## Computed net spin moment per atom and formation energy for a set of crystals of space group P4/mmm

Listed below are 18 crystals of space group P4/mmm and their net spin moment per atom and formation energy, each computed in VASP with PBE.

| crystal | net moment per atom (μB) | formation energy (eV/atom) |
|---|---|---|
| Li3Mn | 0.00 | 0.26 |
| Fe4CoNi2Pd | 1.84 | 0.07 |
| CoCu5 | 0.27 | 0.06 |
| Mn3Fe7Co4 | 2.04 | 0.01 |
| GaNi15Cu4 | 0.34 | −0.02 |
| Fe9PdPt2 | 2.11 | −0.03 |
| Fe5Co2Pd3 | 1.88 | −0.03 |
| Lu5Fe15C4 | 0.78 | −0.06 |
| MnFe2Pd9 | 1.12 | −0.15 |
| MnAl | 1.17 | −0.28 |
| AlFeNi2 | 0.84 | −0.31 |
| Al3Ni9C | 0.00 | −0.37 |
| Y4Mn3Ga16 | 0.25 | −0.42 |
| KGdIr2S6 | 0.65 | −0.59 |
| GdBi2BrO4 | 0.88 | −1.99 |
| La2VFeO6 | 0.45 | −2.64 |
| La2AlNiO6 | 0.02 | −2.73 |
| Nd2VCrO6 | 1.01 | −2.74 |

- When the net spin moment per atom is compared with the formation energy across the table, no systematic trend emerges.
- La2AlNiO6 and Nd2VCrO6 have nearly the same formation energy (−2.73 eV/atom and −2.74 eV/atom) but clearly different net spin moments per atom (0.02 μB and 1.01 μB).
- The lowest formation energy was calculated for Nd2VCrO6, −2.74 eV/atom, whereas Li3Mn reaches the highest formation energy in the set, 0.26 eV/atom.